Calculated quantities: layer spacing and mean nearest-neighbour distance. Set: 9 sheets that contain molybdenum. Method: LDA. Program: CP2K 2026.2.

```
crystal                           form  layer spacing (Å)  mean nearest-neighbour distance (Å)
MoTeS                         2 layers              6.502                                 2.50
MoS2                          3 layers              5.932                                 2.39
Mo2SeS3                       3 layers              6.118                                 2.40
Mo3SeS5                       2 layers              6.015                                 2.40
MoSe2             parallel, Se over Mo              6.372                                 2.51
ZrMoS4                        2 layers              5.865                                 2.43
VMoS4                         2 layers              5.835                                 2.33
MoSeS                         3 layers              6.192                                 2.43
MoTe2    turned 180°, Te over a hollow              7.133                                 2.71
```

On the whole, layer spacing follows mean nearest-neighbour distance. Entries with a larger mean nearest-neighbour distance mostly show a larger layer spacing. Compare ZrMoS4 (mean nearest-neighbour distance 2.43 Å, layer spacing 5.865 Å) with Mo2SeS3 (mean nearest-neighbour distance 2.40 Å, layer spacing 6.118 Å). Here the crystal with the larger mean nearest-neighbour distance has the smaller layer spacing. The largest mean nearest-neighbour distance in the table belongs to MoTe2 (2.71 Å), the smallest to VMoS4 (2.33 Å).